**On the work function and mean nearest-neighbour distance of single layers**

The work function and mean nearest-neighbour distance of 14 single layers were calculated with PBE by means of CP2K. The values are reported in the table below.

```
crystal       work function (eV)  mean nearest-neighbour distance (Å)
Fe2SeS                       4.6                                2.207
CrS2                         6.2                                2.358
Ge                           5.0                                2.375
Nb2VMo3S12                   6.1                                2.411
NbWS4                        5.9                                2.428
Ta4ReS10                     5.7                                2.442
Ta2PdSe2S4                   5.5                                2.451
NbFeSe4                      4.8                                2.463
Nb3SnSe2S6                   5.4                                2.521
NbNiSe4                      5.1                                2.529
TaInPCl                      4.2                                2.535
ZrHf2TiTeSe7                 5.3                                2.658
ZrHfSn2Se8                   6.1                                2.716
CrTe2                        4.6                                2.716
```

- The mean nearest-neighbour distance and the work function do not appear to be related in any clear way for the crystals listed here.
- At one end of the range lies CrS2, with a work function of 6.2 eV, and at the other end lies TaInPCl, with a work function of 4.2 eV.
- The crystals Nb3SnSe2S6 and TaInPCl have nearly the same mean nearest-neighbour distance (2.521 Å and 2.535 Å), yet their work functions differ clearly (5.4 eV and 4.2 eV).
- Averaged over the 7 crystals that contain sulfur, the work function amounts to 5.6 eV. For the rest of the table the corresponding mean is 5.0 eV.